### Crystals of two elements: net spin moment per atom and degree of spin polarisation near the Fermi level

The table lists net spin moment per atom and degree of spin polarisation near the Fermi level for 17 crystals of two elements, calculated with LDA in Elk 10.4.9. The calculations used structures previously relaxed with PBEsol.

```
crystal             net moment per atom (μB)  degree of spin polarisation (%)
CoSi (CsCl type)                         0.1                            36.57
NdB6 (Pm-3m)                             0.5                            95.95
MnZn3 (Cu3Au type)                       0.5                             0.89
MnNi (CsCl type)                         2.1                            54.46
Mn3Sn (P6_3/mmc)                         1.1                            50.38
FeO (rock salt)                          2.0                            73.18
PrN (rock salt)                          0.9                            92.27
VSe (NiAs type)                          0.9                            37.65
CoNi3 (P6_3/mmc)                         0.9                            77.68
FePd (CsCl type)                         1.7                            86.98
CrN (rock salt)                          0.7                            28.50
MnS (rock salt)                          2.0                            25.88
VFe (CsCl type)                          0.3                            57.02
MnSb (NiAs type)                         1.4                            33.05
AlFe (CsCl type)                         0.3                            64.82
ErMg (CsCl type)                         1.1                            85.67
Fe3Pd (Cu3Au type)                       2.0                            49.09
```

The degree of spin polarisation near the Fermi level is highest for NdB6 (95.95 %) and lowest for MnZn3 (0.89 %). No clear relation between degree of spin polarisation near the Fermi level and net spin moment per atom is seen in this table.